Calculated lattice parameter c and mean nearest-neighbour distance of crystals with the wurtzite structure

The table below lists the lattice parameter c and mean nearest-neighbour distance of 8 crystals with the wurtzite structure. I calculate all values with revTPSS in VASP 6.6.1.

\begin{tabular}{lrr}
\hline
crystal & c (Å) & mean nearest-neighbour distance (Å) \\
\hline
SiGe & 6.47 & 2.40 \\
InAs & 7.09 & 2.65 \\
CdSe & 7.08 & 2.66 \\
ZnO & 5.22 & 1.98 \\
InN & 5.75 & 2.18 \\
SiC & 5.05 & 1.88 \\
MgSe & 6.82 & 2.58 \\
BeSe & 6.00 & 2.24 \\
\hline
\end{tabular}

The mean nearest-neighbour distance ranges from 1.88 Å for SiC up to 2.66 Å for CdSe. On the whole, the mean nearest-neighbour distance rises with the lattice parameter c: where the lattice parameter c is larger, the mean nearest-neighbour distance tends to be larger too. Against this tendency, InAs has a larger lattice parameter c than CdSe (7.09 Å against 7.08 Å) and yet a smaller mean nearest-neighbour distance (2.65 Å against 2.66 Å).